### Work function, surface energy and density of states near the Fermi level of films that contain silicon

The rows hold 6 films that contain silicon. Their work function, surface energy and density of states near the Fermi level are calculated values, obtained with PBE in the unnamed plane-wave code.

```
crystal         crystal structure    film  work function (eV)  surface energy (J/m²)  DOS within 0.2 eV of the Fermi level (states/eV per atom)
NbSiC2(11-20)                P3m1   8.0 Å                 4.2                    1.9                                                      0.342
TiSi(100)                    Pnma  13.1 Å                 2.9                    2.3                                                      0.550
CoCuSi4(11-20)               R-3m   5.8 Å                 4.9                    1.2                                                      0.517
Ta3SiGe5(001)                  C2  13.5 Å                 4.5                    1.7                                                      0.542
PdPtSi(10-10)               P-62m  16.8 Å                 4.8                    1.5                                                      0.255
PtSi(001)                    Pnma   9.0 Å                 4.8                    1.4                                                      0.427
```

No crystal in the table exceeds CoCuSi4(11-20) in work function, at 4.9 eV. None falls below TiSi(100), at 2.9 eV. Sort the rows by surface energy, and the work function mostly falls.